Calculated maximum atomic spin moment and maximum gap near the Fermi level of point defects in crystals that contain strontium

In the following table, 9 point defects in crystals that contain strontium are compared by their maximum atomic spin moment and maximum gap near the Fermi level, each value calculated with PBE+U in SIESTA. Structural relaxation had already been done with PBE, and the calculations use those structures.

```
crystal,crystal structure,defect,max. spin moment of an atom (μB),max. gap near the Fermi level (eV)
Ba2SrTi3O9,P3m1,"Bi-doped, cell of 30 atoms",0.161,1.90
Sr5ZrTi4O15,R-3m,"Ti vacancy (site 2 of 2), cell of 24 atoms",0.543,2.59
BaSr2Ti3O9,Cmmm,"O vacancy (site 2 of 4), cell of 29 atoms",0.440,1.43
SrCu3Sn4O12,Im-3,"Ag-doped, cell of 40 atoms",0.675,0.97
SrMn2O4,I4_1/a,"Zn-doped, cell of 28 atoms",3.786,2.21
SrCu2O2,I4_1/amd,"N-doped, cell of 30 atoms",0.397,1.56
SrTiO3,cubic perovskite,"Ti-on-Sr antisite, cell of 40 atoms",1.855,1.13
SrTi2PbO6,P4mm,12.5% Bi,0.182,1.44
BaSrTi2O6,R3m,"Ti vacancy (site 2 of 2), cell of 29 atoms",0.919,1.55
```

As far as this table shows, the maximum atomic spin moment cannot be told from the maximum gap near the Fermi level.